The table lists lattice thermal conductivity at 300 K, elastic constant C12 and mean nearest-neighbour distance for 9 crystals that contain germanium. I calculated every value with PBEsol, running the unnamed code.

| crystal | structure | lattice thermal conductivity at 300 K (W/(m K)) | C12 (GPa) | mean nearest-neighbour distance (Å) |
|---|---|---|---|---|
| CuGeAsSe | R3m | 14.10 | 61.5 | 2.362 |
| SiGe5N8 | R-3m | 48.36 | 127.2 | 1.907 |
| CuGeAsS | R3m | 17.68 | 61.2 | 2.283 |
| Ge5SnN8 | R-3m | 31.50 | 122.9 | 1.945 |
| Mg3ZnGe2O8 | R-3m | 16.86 | 114.8 | 1.870 |
| MgCu2GeTe4 | I-42m | 5.31 | 44.8 | 2.587 |
| ZnAg2GeTe4 | I-4 | 2.07 | 42.3 | 2.652 |
| HfTiGe2O8 | I-4 | 5.17 | 178.4 | 1.828 |
| ZnCu2GeTe4 | I-42m | 10.53 | 45.0 | 2.556 |

Where the elastic constant C12 is higher, the mean nearest-neighbour distance tends to be smaller. Compare CuGeAsSe with CuGeAsS. The elastic constant C12 of CuGeAsSe is higher (61.5 GPa against 61.2 GPa), and still its mean nearest-neighbour distance of 2.362 Å is larger than that of CuGeAsS, which is 2.283 Å.